## Calculated density and volume per atom of crystals of space group I4/mmm

PBEsol calculations performed in GPAW 26.7.0 provide the density and volume per atom of the 8 crystals of space group I4/mmm collected here. The mean atomic mass listed in the table is obtained from the formula and does not depend on the calculations.

```
crystal  density (g/cm³)  mean atomic mass (u)  volume per atom (Å³)
CaC2                2.30                  21.4                  15.4
Ga                  6.54                  69.7                  17.7
Al2Cu               4.13                  39.2                  15.7
Sb                  7.65                 121.8                  26.4
Sn                  7.56                 118.7                  26.1
SrC2                3.34                  37.2                  18.5
Cu                  9.18                  63.5                  11.5
In                  7.52                 114.8                  25.4
```

The highest density in the table belongs to Cu (9.18 g/cm³), the lowest density to CaC2 (2.30 g/cm³). A higher density is, for most entries, accompanied by a higher mean atomic mass. The trend does not hold for Cu and Sn. Although the density of Cu, 9.18 g/cm³, is higher than that of Sn, 7.56 g/cm³, the mean atomic mass of Cu (63.5 u) is lower than that of Sn (118.7 u). Although the atoms of Sn are heavier, it is the less dense of the two, because they take up more room: a volume per atom of 26.1 Å³ against 11.5 Å³ for Cu. Since density is the mean atomic mass divided by the volume per atom, this accounts for the difference entirely.